For 6 crystals of space group P2_13, volume per atom, band gap and maximum zone-centre phonon frequency without LO shift were computed. The method was PBE, and the program was Quantum ESPRESSO 7.5. The table shows the results.

| crystal | volume per atom (Å³) | band gap (eV) | max. phonon at Γ, no LO shift (cm⁻¹) |
|---|---|---|---|
| IrSi | 13.53 | 0.0 | 337.71 |
| CoSi | 10.86 | 0.0 | 421.59 |
| CoGe | 12.42 | 0.0 | 284.19 |
| FeSi | 10.97 | 0.2 | 465.46 |
| RuSi | 13.29 | 0.2 | 433.17 |
| SiO2 | 15.71 | 5.6 | 1202.07 |

SiO2 has the highest maximum zone-centre phonon frequency without LO shift in the table, 1202.07 cm⁻¹. The lowest maximum zone-centre phonon frequency without LO shift belongs to CoGe, with 284.19 cm⁻¹. Sorted by maximum zone-centre phonon frequency without LO shift, the crystals show a mostly rising band gap. A crystal with a higher maximum zone-centre phonon frequency without LO shift usually has a larger band gap.

Calculated band gaps from PBE usually fall short of measured band gaps. With PBE, calculated volumes usually exceed measured ones slightly. The densities come out slightly low.